# Mean nearest-neighbour distance and density of crystals of space group Fm-3m

The table holds calculated mean nearest-neighbour distance and density for 9 crystals of space group Fm-3m. The method was PET-OMAD-S, and the program was UPET 0.3.1. Note the mean atomic mass column. It is taken from the formula, not from the calculations.

```
crystal    mean atomic mass (u)  mean nearest-neighbour distance (Å)  density (g/cm³)
Cs3LaBr6                 101.71                               3.2513             3.49
TiTa3                    147.68                               2.8225            14.17
HfTaIr6                  189.09                               2.7577            21.17
Ba3WS6                    78.82                               2.6721             4.62
V3Cr                      51.21                               2.5241             6.87
Ba2TaPO6                  58.26                               2.1811             7.19
KNaZn2F6                  30.68                               2.1787             3.91
TaAlGe2O6                 44.92                               2.0438             6.65
Sr2OsH6                   41.28                               1.9358             5.74
```

The mean nearest-neighbour distance ranges from 1.9358 Å for Sr2OsH6 to 3.2513 Å for Cs3LaBr6. Sort the crystals by mean nearest-neighbour distance. The mean atomic mass then mostly grows as well. So a larger mean nearest-neighbour distance tends to mean a higher mean atomic mass. The trend has exceptions. One is Cs3LaBr6. Its mean nearest-neighbour distance is 3.2513 Å, above the 2.7577 Å of HfTaIr6. But its mean atomic mass, 101.71 u, is lower than the 189.09 u of HfTaIr6.

Whether all of these crystals can be made is not shown by calculations of this kind. Some exist only on paper.